The Fermi velocity and volume per atom in this table come from WC calculations in GPAW and cover 9 crystals that contain scandium. I took the mean atomic mass straight from the formula, not from the calculations.

```
crystal  structure  mean atomic mass (u)  mean Fermi velocity (×10⁵ m/s)  volume per atom (Å³)
MgSc     CsCl type                    35                            3.05                22.560
LiSc2Co    Heusler                    39                            3.78                16.084
ScP2        P6/mmm                    36                            8.10                16.258
ScAlAs2     P4/mmm                    55                            5.90                19.368
ScSe     rock salt                    62                            6.63                19.689
ScB2        P6/mmm                    22                            6.02                 9.839
LiSc2Rh    Heusler                    50                            3.99                17.162
ScH2      fluorite                    16                            5.62                 8.776
ScC2        P6/mmm                    23                            6.48                 8.198
```

Of all entries, ScP2 has the highest Fermi velocity, at 8.10 ×10⁵ m/s, and MgSc has the lowest, at 3.05 ×10⁵ m/s. I looked for a link between volume per atom and Fermi velocity here and did not find a clear one. The volume per atom hardly separates LiSc2Co (16.084 Å³) from ScP2 (16.258 Å³). The Fermi velocity does: 3.78 ×10⁵ m/s against 8.10 ×10⁵ m/s.